For 11 crystals of three elements I computed density of states near the Fermi level, density and Fermi velocity at the LAK level in VASP 6.6.1. The table gives the values.

| crystal | structure | DOS within 0.2 eV of the Fermi level (states/eV per atom) | density (g/cm³) | mean Fermi velocity (×10⁵ m/s) |
|---|---|---|---|---|
| AlCoPt | half-Heusler | 1.25 | 9.320 | 2.48 |
| CoAuAs2 | P-3m1 | 0.67 | 9.627 | 3.84 |
| TiNbSi2 | R-3m | 0.57 | 4.809 | 3.98 |
| AlCu2Ru | F-43m | 0.37 | 8.095 | 4.98 |
| HfGeN2 | P4/mmm | 0.31 | 9.633 | 7.40 |
| TaW2Mo | F-43m | 0.39 | 15.988 | 7.67 |
| Ta2SiGe | Pmmm | 0.40 | 11.579 | 7.96 |
| Li2AlRh | F-43m | 0.32 | 4.427 | 8.18 |
| HfTaC2 | P4/mmm | 0.24 | 13.356 | 8.92 |
| TaNbC2 | P4/mmm | 0.32 | 10.839 | 9.08 |
| Li2GaAu | F-43m | 0.29 | 7.614 | 10.80 |

On the whole, a higher density of states near the Fermi level goes with a lower Fermi velocity in this table. This does not hold for Ta2SiGe and AlCu2Ru. Although Ta2SiGe has the higher density of states near the Fermi level (0.40 states/eV per atom against 0.37 states/eV per atom), its Fermi velocity of 7.96 ×10⁵ m/s is higher than that of AlCu2Ru, 4.98 ×10⁵ m/s. Of all the crystals, AlCoPt has the highest density of states near the Fermi level, at 1.25 states/eV per atom, and HfTaC2 has the lowest, at 0.24 states/eV per atom.